### Calculated change in volume per atom and density of states near the Fermi level of point defects in crystals that contain carbon

For 7 point defects in crystals that contain carbon, the change in volume per atom and density of states near the Fermi level given below were obtained from PBE calculations performed with CP2K 2026.2.

```
crystal      crystal structure                                             defect  change in volume (%)  DOS within 0.4 eV of the Fermi level (states/eV per atom)
Ti3NbAl2C2                P3m1                                           12.5% Ge                 3.618                                                       0.42
Ti3Mo3Si2C4               P3m1                                           16.7% Hf                 1.745                                                       0.45
Ti3InC                   Pm-3m                                           16.7% Ta                 0.978                                                       0.79
VMoC                        Cm  12.5% Nb, +1% biaxial strain in the (11-20) plane                 0.832                                                       0.50
Nb3W2C2N3                 P3m1                                            12.5% B                 0.391                                                       0.20
Ge3C                     P-4m2                                           16.7% Ga                -0.112                                                       0.15
Zr2TaC                P6_3/mmc                                              25% O                -0.703                                                       0.83
```

Among the crystals considered, Ti3NbAl2C2 with 12.5% Ge has the largest change in volume per atom (3.618 %) and Zr2TaC with 25% O the smallest (-0.703 %). No clear relation between the density of states near the Fermi level and the change in volume per atom is apparent in these data. For the 3 crystals that contain titanium, the mean change in volume per atom amounts to 2.114 %. The remaining crystals average 0.102 %.